The bulk modulus and maximum atomic spin moment shown below were not measured but calculated, with optB88-vdW in SIESTA 5.4.2, for 6 crystals of two elements.

| crystal | bulk modulus (GPa) | max. spin moment of an atom (μB) |
|---|---|---|
| MnPt3 (Cu3Au type) | 215 | 3.887 |
| MnNi (CsCl type) | 152 | 3.455 |
| MnNi3 (Cu3Au type) | 195 | 3.169 |
| CoCl2 (R-3m) | 30 | 2.506 |
| FeCo (CsCl type) | 177 | 2.794 |
| CoAg3 (Cu3Au type) | 103 | 1.620 |

As a rule of thumb for this table, a larger maximum atomic spin moment mostly comes with a higher bulk modulus, even if not every pair of crystals follows it. The comparison of MnNi with MnNi3 goes against the trend. Although MnNi has the larger maximum atomic spin moment of the two, 3.455 μB rather than 3.169 μB, its bulk modulus is lower: 152 GPa against 195 GPa. If we separate the crystals that contain manganese from the others, we find a mean bulk modulus of 187 GPa for these 3 and 103 GPa for the remaining ones.